Computed surface energy and net spin moment per atom for films with (11-20) faces

I calculated the surface energy and net spin moment per atom of 9 films with (11-20) faces with PBE, using the unnamed code, and collect the results in the table below.

```
crystal           crystal structure   film  surface energy (J/m²)  net moment per atom (μB)
CaEu(11-20)                 WC type  5.8 Å                    0.5                      3.87
FeCoNi(11-20)                  P3m1  6.3 Å                    2.3                      1.74
CoPt(11-20)                    R-3m  5.4 Å                    2.0                      1.15
CoNiPt(11-20)                  P3m1  6.6 Å                    2.0                      1.03
CoCu(11-20)                 WC type  6.2 Å                    1.9                      0.89
CrAgTe2(11-20)                  R3m  4.1 Å                    0.3                      0.75
Co3Ge2(11-20)                 P-6m2  5.9 Å                    1.4                      0.58
La2AlFeO6(11-20)                R-3  8.3 Å                    0.9                      0.50
TiWCN(11-20)                   P3m1  7.3 Å                    3.0                      0.03
```

The net spin moments per atom and surface energies in the table do not vary together in any evident manner. At 3.87 μB, the net spin moment per atom of CaEu(11-20) is the largest in the table. The smallest net spin moment per atom, 0.03 μB, belongs to TiWCN(11-20).